### Nitrogen-doped crystals that contain oxygen: distance to the site's neighbours and change in volume per atom

We calculated the distance to the site's neighbours and change in volume per atom of 6 nitrogen-doped crystals that contain oxygen. The method was rev-vdW-DF2, and the program was VASP.

| crystal | crystal structure | defect | mean distance to neighbours (Å) | change in volume (%) |
|---|---|---|---|---|
| PbC2O4 | P-1 | N-doped, cell of 28 atoms | 1.31 | -0.04 |
| AlClO | Pmmn | N-doped, cell of 24 atoms | 1.96 | 0.75 |
| WMoO6 | Pm | N-doped, cell of 32 atoms | 1.97 | 0.62 |
| GeSnO2 | P4/nmm | N-doped, cell of 32 atoms | 2.16 | -0.99 |
| ZnSnPb2O5 | P3m1 | N-doped, cell of 36 atoms | 2.17 | -1.64 |
| Mg2H2O3 | P-3m1 | N-doped, cell of 28 atoms | 2.18 | 1.97 |

Of all crystals here, N-doped Mg2H2O3 has the largest distance to the site's neighbours. Its value is 2.18 Å. The smallest distance to the site's neighbours belongs to N-doped PbC2O4, with 1.31 Å. No clear pattern connects the change in volume per atom with the distance to the site's neighbours in this table.